For 6 crystals of space group Amm2, the lattice parameter b, minimum optical phonon frequency and lattice parameter a below were calculated with PBEsol using the unnamed code. The mean atomic mass is not calculated but follows from the formula.

| crystal | b (Å) | min. optical phonon at Γ (cm⁻¹) | a (Å) | mean atomic mass (u) |
|---|---|---|---|---|
| ZrHf3O8 | 7.1421 | 82.5 | 3.5717 | 62.9 |
| Nb2WCN2 | 8.7823 | 223.5 | 2.8435 | 68.3 |
| TiNb2CN2 | 8.8369 | 199.2 | 2.7965 | 45.6 |
| BaTiO3 | 5.6568 | -73.1 | 3.9499 | 46.6 |
| TaNb2CN2 | 8.8836 | 185.7 | 2.8482 | 67.8 |
| Nb2VCN2 | 8.6733 | 226.1 | 2.7778 | 46.1 |

A higher minimum optical phonon frequency tends to go with a smaller lattice parameter a. Against this, Nb2WCN2 has a higher minimum optical phonon frequency than TiNb2CN2 (223.5 cm⁻¹ against 199.2 cm⁻¹) but a larger lattice parameter a (2.8435 Å against 2.7965 Å). The minimum optical phonon frequency is highest for Nb2VCN2 and lowest for BaTiO3, at 226.1 cm⁻¹ and -73.1 cm⁻¹.

A negative phonon frequency in the table represents an imaginary mode, so the structure is unstable in its present form. Such calculations leave open whether all of these crystals can be made, and some have never existed beyond paper.